Values of gap between filled and empty levels and maximum atomic spin moment in point defects in crystals that contain yttrium

Below are 8 point defects in crystals that contain yttrium with their gap between filled and empty levels and maximum atomic spin moment, each calculated with PBE using VASP.

| crystal | crystal structure | defect | gap between filled and empty levels (eV) | max. spin moment of an atom (μB) |
|---|---|---|---|---|
| YScSi2O7 | C2 | Fe-doped, cell of 33 atoms | 0.69 | 3.01 |
| LuYSi2O7 | C2 | 14.3% N | 0.62 | 0.51 |
| Y2O3 | P-3m1 | N-doped, +1% biaxial strain in the (0001) plane, cell of 30 atoms | 0.27 | 0.51 |
| YSc2Al3N6 | Cm | Al vacancy (6-fold site), cell of 23 atoms | 0.22 | 0.28 |
| YScAl4N6 | Cm | 8.33% C | 0.22 | 0.32 |
| Y3TaO7 | Cmcm | 16.7% Zr | 0.21 | 0.49 |
| YInO3 | R32 | P-doped, cell of 30 atoms | 0.21 | 0.32 |
| Y2Si2O7 | C2/m | Y interstitial, cell of 34 atoms | 0.02 | 0.18 |

Crystals with a larger maximum atomic spin moment tend to have a larger gap between filled and empty levels as well, though not in every case. Y3TaO7 with 16.7% Zr runs against this trend. Its maximum atomic spin moment is larger than that of the Al vacancy in YSc2Al3N6 (0.49 μB against 0.28 μB), yet its gap between filled and empty levels is smaller (0.21 eV against 0.22 eV).